This table gives calculated mean nearest-neighbour distance and density for 10 crystals of space group F-43m. The calculations used PBEsol and were run in VASP. Unlike the other columns, the mean atomic mass needs no calculation. The formula gives it.

| crystal | mean nearest-neighbour distance (Å) | density (g/cm³) | mean atomic mass (u) |
|---|---|---|---|
| Na2InPb | 3.26 | 5.71 | 92.0 |
| AgAu2Bi | 2.95 | 14.86 | 177.7 |
| LuYAuOs | 2.95 | 13.64 | 162.8 |
| HfTaZnRe | 2.78 | 15.34 | 152.8 |
| TiAlNi4 | 2.46 | 7.24 | 51.6 |
| Mn2CoSi | 2.40 | 7.66 | 49.2 |
| BaNaZrBiO6 | 2.24 | 6.44 | 55.7 |
| KSrZrNbO6 | 2.17 | 5.04 | 40.7 |
| MgIn4CdO8 | 2.13 | 6.40 | 51.7 |
| CaMgAl4O8 | 1.95 | 3.50 | 21.5 |

There is a clear tendency here. Where the mean atomic mass is higher, the density is usually higher too. Na2InPb and Mn2CoSi are an exception. Na2InPb has a higher mean atomic mass than Mn2CoSi (92.0 u and 49.2 u), but a lower density (5.71 g/cm³ and 7.66 g/cm³).

Na2InPb is the less dense of the two although its atoms are heavier. The reason is that they take up more room, 26.770 Å³ per atom against 10.676 Å³ for Mn2CoSi. The density is highest for HfTaZnRe (15.34 g/cm³) and lowest for CaMgAl4O8 (3.50 g/cm³). In the table, 4 crystals contain oxygen. Their mean density is 5.35 g/cm³, compared with 10.74 g/cm³ for the rest.